## Table of shear modulus and formation energy for crystals that contain oxygen

The table lists shear modulus and formation energy for 10 crystals that contain oxygen. All values were calculated at the MACE-MPA-0+D3(BJ) level with MACE 0.3.16.

| crystal | structure | shear modulus (GPa) | formation energy (eV/atom) |
|---|---|---|---|
| NaSbO3 | P4/mbm | 99.1 | -1.805 |
| TiO2 | fluorite | 97.2 | -3.002 |
| Mg2TiSnO6 | R3 | 79.0 | -2.732 |
| BaLi2Ta2O7 | I4/mmm | 67.1 | -2.983 |
| LaLuTa2O8 | C2 | 66.8 | -3.470 |
| Y2TaSbO8 | P2 | 65.8 | -3.056 |
| MgZn3Si2Sn2O12 | R3 | 46.6 | -2.167 |
| LaLuO3 | C2/m | 41.7 | -3.725 |
| Al2AsPO8 | I-4 | 19.6 | -2.483 |
| NbCuO3 | R-3 | 17.0 | -1.910 |

Across the listed crystals, formation energy and shear modulus vary without a clear connection. Mean formation energy: -3.170 eV/atom for the 3 crystals that contain tantalum, -2.546 eV/atom for the rest. Some of these crystals exist only on paper. Calculations of this kind cannot show which of them can be made.